### Young's modulus, lattice parameter a, density and bulk modulus of crystals of space group Cmcm that contain tin

The following table contains calculated values: the Young's modulus, lattice parameter a, density and bulk modulus of 7 crystals of space group Cmcm that contain tin, obtained with PET-OMAD-S in UPET 0.3.1.

```
crystal     Young's modulus (GPa)  a (Å)  density (g/cm³)  bulk modulus (GPa)
BaSn                         30.9  5.269            5.567                26.4
Sn                           36.3  4.582            5.238                34.8
BaGe2Sn                      47.6  7.014            6.238                35.8
SrSn                         50.2  5.000            5.109                33.4
CaSn                         56.1  4.748            4.500                38.5
Cu2AuSn                      67.4  5.966           11.854               107.0
Cu2AuPdSn2                   72.5  5.583           10.905               113.8
```

BaGe2Sn shows the largest lattice parameter a in the table (7.014 Å), while the smallest belongs to Sn (4.582 Å). A tendency can be seen in the table: a larger lattice parameter a mostly comes with a higher density.

An exception is BaGe2Sn. Its lattice parameter a of 7.014 Å exceeds the 5.966 Å of Cu2AuSn, but its density, 6.238 g/cm³, is lower than that of Cu2AuSn, 11.854 g/cm³. The lattice parameter a increases at every step of the series CaSn 4.748 Å, SrSn 5.000 Å, BaSn 5.269 Å, in which one element is replaced by the next one down its group.